## Table: band gap and effective electron mass of crystals that contain oxygen

This entry records the band gap and effective electron mass of 7 crystals that contain oxygen. The values came from RPBE calculations run in ABINIT 10.8.3. The calculations started from structures already relaxed with PBEsol. The mean atomic mass in the table was not calculated in these runs. It follows from the formula. RPBE usually underestimates band gaps compared with measurement.

| crystal | structure | mean atomic mass (u) | band gap (eV) | electron mass (mₑ) |
|---|---|---|---|---|
| YScSi2O7 | C2 | 27.5 | 4.91 | 2.2 |
| LiTaO3 | R3c | 47.2 | 3.91 | 1.0 |
| Zr2HfO6 | Immm | 50.8 | 3.52 | 0.9 |
| Si3SnO8 | C2 | 27.6 | 3.70 | 0.8 |
| BaSr2O3 | P-3m1 | 60.1 | 2.86 | 0.5 |
| ScZnInO4 | R3m | 41.3 | 2.13 | 0.3 |
| ZnAlInO4 | R3m | 38.7 | 2.13 | 0.3 |

The table showed a tendency for the band gap to be larger in crystals whose effective electron mass was larger. One case ran the other way: Zr2HfO6, with the larger effective electron mass (0.9 mₑ against 0.8 mₑ for Si3SnO8), had a band gap of 3.52 eV, smaller than the 3.70 eV of Si3SnO8.